Using GPAW 26.7.0 with LDA, the maximum gap near the Fermi level and maximum atomic spin moment were calculated for 7 point defects in crystals that contain silicon, and the results are collected below. The crystal structures had been relaxed beforehand with PBEsol.

```
crystal     crystal structure                                                               defect  max. gap near the Fermi level (eV)  max. spin moment of an atom (μB)
Sc2Si2O7                 C2/m                                                               25% Mg                                 4.3                             0.115
Ga4SiSnO10               Amm2                                                                10% N                                 1.1                             0.280
SiGeO4                   Cmmm  Ag-doped, −1.5% biaxial strain in the (001) plane, cell of 48 atoms                                 2.1                             0.318
LaLuSi2O7                  C2                                                               25% Al                                 4.5                             0.135
Si3N4                   Fd-3m                                                              3.12% C                                 2.5                             0.160
TiSiO4                   Cmmm                                            N-doped, cell of 24 atoms                                 0.6                             0.186
SiO2                       C2                           Si vacancy (site 1 of 3), cell of 23 atoms                                 4.5                             0.600
```

Comparing maximum atomic spin moment with maximum gap near the Fermi level across the table reveals no clear trend.